### Computed entropy at 298 K and longitudinal speed of sound for a set of crystals that contain lithium

The following table gives calculated values for the entropy at 298 K and longitudinal speed of sound of 6 crystals that contain lithium. The calculations were carried out in Quantum ESPRESSO with PBEsol.

\begin{tabular}{lrr}
\hline
crystal & entropy at 298 K (J/(K·mol of atoms)) & longitudinal speed of sound (km/s) \\
\hline
BaLiP (P6\_3/mmc) & 32.81 & 4.64 \\
LiGaSe2 (I-42d) & 33.01 & 3.81 \\
LiAlAu2 (Heusler) & 36.29 & 3.73 \\
SrLi (CsCl type) & 41.43 & 3.28 \\
BaLi (CsCl type) & 46.37 & 2.62 \\
LiI (zinc blende) & 41.09 & 2.53 \\
\hline
\end{tabular}

Among these crystals, the entropy at 298 K is highest for BaLi and lowest for BaLiP, with values of 46.37 J/(K·mol of atoms) and 32.81 J/(K·mol of atoms) respectively. The table suggests an inverse connection between entropy at 298 K and longitudinal speed of sound. Crystals with a higher entropy at 298 K usually show a lower longitudinal speed of sound. The trend does not hold for SrLi and LiI. Although the entropy at 298 K of SrLi is higher (41.43 J/(K·mol of atoms) compared with 41.09 J/(K·mol of atoms)), its longitudinal speed of sound of 3.28 km/s is higher than the 2.53 km/s of LiI.